Table of band gap, lattice parameter a and formation energy for crystals of space group Aem2

In this round I calculated band gap, lattice parameter a and formation energy for 13 crystals of space group Aem2 using GPAW 26.7.0 with PBEsol, and I list the values here.

```
crystal       band gap (eV)  a (Å)  formation energy (eV/atom)
CaZrTiPbO6            2.626   7.93                     -2.8342
ZnGa2S4               1.909   7.46                     -0.7408
Ga2HgS4               0.981   7.79                     -0.5633
Zn2AlCuTe4            0.927   8.52                     -0.3395
ZnIn2Se4              0.848   8.02                     -0.5562
GaInHgTe4             0.277   8.64                     -0.2586
AlIn3SbP3             0.266   8.41                     -0.2258
CdGeAs2               0.000   8.37                     -0.0259
GaAgTe2               0.000   8.81                     -0.2036
WMoSi2Ge2             0.000   9.20                     -0.3104
ZnCu2PbTe4            0.000   8.74                     -0.1136
TiZnCu2Te4            0.000   8.44                     -0.2049
CdCu2SnTeSe3          0.000   8.36                     -0.2897
```

Broadly, a crystal with a higher formation energy has a smaller band gap in these results. The trend fails for AlIn3SbP3 and WMoSi2Ge2. AlIn3SbP3 leads in formation energy, -0.2258 eV/atom to -0.3104 eV/atom, and yet its band gap of 0.266 eV is larger than the 0.000 eV of WMoSi2Ge2. Averaged over the 6 crystals that contain tellurium, the band gap is 0.201 eV. For the rest it is 0.947 eV.